**Calculated mean nearest-neighbour distance, transverse speed of sound and Young's modulus of crystals of space group Pm-3m**

The mean nearest-neighbour distance, transverse speed of sound and Young's modulus of 13 crystals of space group Pm-3m were calculated with PBEsol by means of VASP 6.6.1. The values are reported in the table below.

```
crystal   mean nearest-neighbour distance (Å)  transverse speed of sound (km/s)  Young's modulus (GPa)
NbV3C4                                   2.11                              5.87                 543.31
Li4H3Cl                                  2.24                              5.00                  71.10
Lu3PbC                                   2.55                              2.44                 167.38
Ce3InO                                   2.61                              2.50                 127.74
Na3LiCl4                                 2.75                              2.76                  41.46
Ca3MgSe4                                 2.89                              3.00                  87.52
Pb4SeS3                                  2.98                              2.00                  79.74
Pb4Te3Se                                 3.18                              1.82                  68.88
Cs3KCl4                                  3.39                              1.52                  18.51
Rb4ICl3                                  3.40                              1.53                  18.42
CsRb3Br4                                 3.48                              1.37                  16.95
Cs3KBr4                                  3.54                              1.30                  15.56
Cs3KI4                                   3.77                              1.13                  12.28
```

Among the crystals listed, NbV3C4 has the highest Young's modulus, at 543.31 GPa, whereas the lowest Young's modulus, 12.28 GPa, belongs to Cs3KI4. A tendency is seen for the mean nearest-neighbour distance to decrease as the Young's modulus increases: crystals with a higher Young's modulus mostly show a smaller mean nearest-neighbour distance. An exception is provided by Ce3InO and Li4H3Cl. The Young's modulus is higher for Ce3InO, at 127.74 GPa compared with 71.10 GPa, yet the mean nearest-neighbour distance of Ce3InO is larger, at 2.61 Å compared with 2.24 Å. In the series Cs3KCl4 18.51 GPa, Cs3KBr4 15.56 GPa, Cs3KI4 12.28 GPa, in which a single element is replaced by the next one down its group, the Young's modulus falls at each step.